**Band gaps in crystals that contain sodium**

We calculated the band gaps of 9 crystals that contain sodium. The method was PBEsol. The program was GPAW 26.7.0. The results are collected in the table below. Before these calculations, the structures were relaxed. The method used for that step was LDA. The mean atomic mass is not a calculated result. It follows directly from the chemical formula.

| crystal | structure | mean atomic mass (u) | band gap (eV) |
|---|---|---|---|
| NaNO3 | R-3c | 17 | 3.17 |
| NaLiTa2O6 | Cmmm | 49 | 2.33 |
| NaTaO3 | P4/mbm | 50 | 2.30 |
| NaTaO3 | cubic perovskite | 50 | 2.27 |
| NaGe3P3 | Pmc2_1 | 48 | 0.93 |
| NaAg2SbS4 | I-42m | 61 | 0.56 |
| NaAg2BiS4 | I-42m | 72 | 0.00 |
| Na3Pb2 | Cmmm | 97 | 0.00 |
| KNa3Ga6 | I4mm | 53 | 0.00 |

Some crystals contain oxygen. There are 4 of them. On average, their band gap is 2.52 eV. For the others, the average is 0.30 eV. Now compare the band gap with the mean atomic mass. Crystals with a larger band gap mostly have a lower mean atomic mass. This is a tendency, not a strict rule. Not every crystal follows this trend. Compare NaTaO3 (P4/mbm) with NaGe3P3. NaTaO3 (P4/mbm) has the larger band gap of the two, 2.30 eV against 0.93 eV. Yet its mean atomic mass is higher, 50 u against 48 u. Not every crystal here has been made. Some exist only on paper, and calculations of this kind cannot tell us which ones can be.